### Table: surface energy, ionisation energy, band gap and mean nearest-neighbour distance of films with (010) faces

The table below lists the surface energy, ionisation energy, band gap and mean nearest-neighbour distance of 10 films with (010) faces, calculated with r2SCAN in VASP 6.6.1.

| crystal | crystal structure | film | surface energy (J/m²) | ionisation energy (eV) | band gap (eV) | mean nearest-neighbour distance (Å) |
|---|---|---|---|---|---|---|
| AlB2N3(010) | Cc | 8.0 Å | 2.4 | 5.5 | 2.97 | 1.505 |
| AlIn2P3(010) | Cc | 3.5 Å | 0.6 | 5.7 | 2.56 | 2.386 |
| AlGa2As2P(010) | Cm | 5.9 Å | 0.9 | 5.5 | 0.64 | 2.378 |
| Sc3AlInN5(010) | Imm2 | 6.7 Å | 1.2 | 4.1 | 1.33 | 2.168 |
| Li5AlO4(010) | Pmmn | 12.8 Å | 1.1 | 5.0 | 3.72 | 1.826 |
| ZnInAgTe3(010) | Cm | 4.5 Å | 0.2 | 5.3 | 1.76 | 2.635 |
| ZrHfO4(010) | Pmmn | 7.1 Å | 1.2 | 6.1 | 4.05 | 2.012 |
| Al3InN4(010) | Cm | 8.0 Å | 2.0 | 5.5 | 1.96 | 1.874 |
| LiBO2(010) | P2_1/c | 8.7 Å | 0.7 | 6.7 | 5.98 | 1.484 |
| Al2PN(010) | Cm | 15.6 Å | 1.0 | 5.7 | 2.78 | 1.989 |

LiBO2(010) has the largest band gap in the table, at 5.98 eV, whereas the smallest band gap belongs to AlGa2As2P(010), at 0.64 eV. As the mean nearest-neighbour distance becomes larger, the band gap mostly becomes smaller, with some exceptions. AlIn2P3(010) and Sc3AlInN5(010) go against this tendency. The mean nearest-neighbour distance is larger for AlIn2P3(010) (2.386 Å) than for Sc3AlInN5(010) (2.168 Å), whereas the band gap of AlIn2P3(010), 2.56 eV, is larger than that of Sc3AlInN5(010), 1.33 eV. For the 3 crystals that contain oxygen, the mean band gap comes to 4.58 eV. For all other crystals it is 2.00 eV.